# Results for crystals that contain silicon: maximum zone-centre phonon frequency without LO shift, formation energy and mean nearest-neighbour distance

For 14 crystals that contain silicon, the table lists maximum zone-centre phonon frequency without LO shift, formation energy and mean nearest-neighbour distance. These are calculated values, obtained with SevenNet-l3i5 in SevenNet.

| crystal | structure | max. phonon at Γ, no LO shift (cm⁻¹) | formation energy (eV/atom) | mean nearest-neighbour distance (Å) |
|---|---|---|---|---|
| HfSiO4 | I4_1/amd | 966 | -3.1886 | 1.72 |
| HfSiO4 | Cmmm | 803 | -2.9200 | 1.86 |
| Ti2Ta5SiC6 | R3m | 656 | -0.7031 | 2.23 |
| CoIrRu2Si8 | R3m | 431 | -0.4440 | 2.38 |
| CrSi2 | P6_222 | 391 | -0.3864 | 2.47 |
| NbVMoSi6 | P2 | 390 | -0.4826 | 2.51 |
| HfTaSi | Pnma | 379 | -0.6732 | 2.65 |
| PdPt3Si4 | Pm | 363 | -0.6509 | 2.45 |
| ZrSiSe4 | Cmmm | 347 | -0.6273 | 2.54 |
| Ba3EuSi8 | Cmmm | 344 | -0.3527 | 2.72 |
| SiGe | zinc blende | 337 | 0.0235 | 2.42 |
| Co3Pd3Si2 | Pmmm | 296 | -0.3062 | 2.50 |
| Pd4Si3Ge | R3 | 270 | -0.4221 | 2.58 |
| Ru2SiGe | P4/mmm | 255 | -0.4249 | 2.58 |

SiGe has the highest formation energy in the table, at 0.0235 eV/atom, and HfSiO4 (I4_1/amd) the lowest, at -3.1886 eV/atom. The table suggests that the formation energy tends to be lower in crystals whose maximum zone-centre phonon frequency without LO shift is higher, at least as a rule. CrSi2 goes against this: its maximum zone-centre phonon frequency without LO shift is higher than that of ZrSiSe4 (391 cm⁻¹ against 347 cm⁻¹), yet its formation energy is higher (-0.3864 eV/atom against -0.6273 eV/atom). The mean formation energy is -2.2606 eV/atom for the 3 crystals that contain hafnium and -0.4342 eV/atom for all the others.

Calculations of this kind can't tell us whether all of these crystals can actually be made, and some of them exist only on paper.